For 14 crystals of three elements, the band gap and effective electron mass given here come from PBE+D3(BJ) calculations run in CP2K 2026.2. The crystal structures were relaxed beforehand with PBEsol. Unlike the other columns, the mean atomic mass follows directly from the formula.

```
crystal           band gap (eV)  electron mass (mₑ)  mean atomic mass (u)
GaBP2 (P-4m2)              0.37                0.25                    36
B2SbP (R3m)                0.39                0.30                    44
AlGaSe3 (Cm)               0.72                0.19                    67
Li5SbO (F-43m)             0.75                0.12                    25
Sr2ZnN2 (I4/mmm)           0.83                0.34                    54
Al3InAs4 (Cc)              1.28                0.09                    62
Cs2PbCl6 (Fm-3m)           1.51                0.47                    76
Al8As7P (P3m1)             1.73                0.30                    48
Li2TeO4 (Cmcm)             2.30                0.57                    29
Mg3Se2S (Cmc2_1)           2.69                0.20                    44
Si3Ge3N8 (P-6)             3.45                0.41                    30
Si2GeN4 (Cc)               3.48                0.49                    26
Li4H3Cl (Pm-3m)            4.18                0.50                     8
SrCa2F6 (I4/mmm)           7.13                0.58                    31
```

In general, the effective electron mass is larger where the band gap is larger. The tendency does not hold for Al3InAs4 and GaBP2. With a larger band gap (1.28 eV against 0.37 eV), Al3InAs4 still has a smaller effective electron mass (0.09 mₑ against 0.25 mₑ). The same deviation occurs for Mg3Se2S and Sr2ZnN2. With a band gap of 2.69 eV against 0.83 eV, Mg3Se2S has the larger band gap, while its effective electron mass (0.20 mₑ) is smaller than that of Sr2ZnN2 (0.34 mₑ). The effective electron mass of SrCa2F6, 0.58 mₑ, is the largest effective electron mass listed, while that of Al3InAs4, 0.09 mₑ, is the smallest effective electron mass.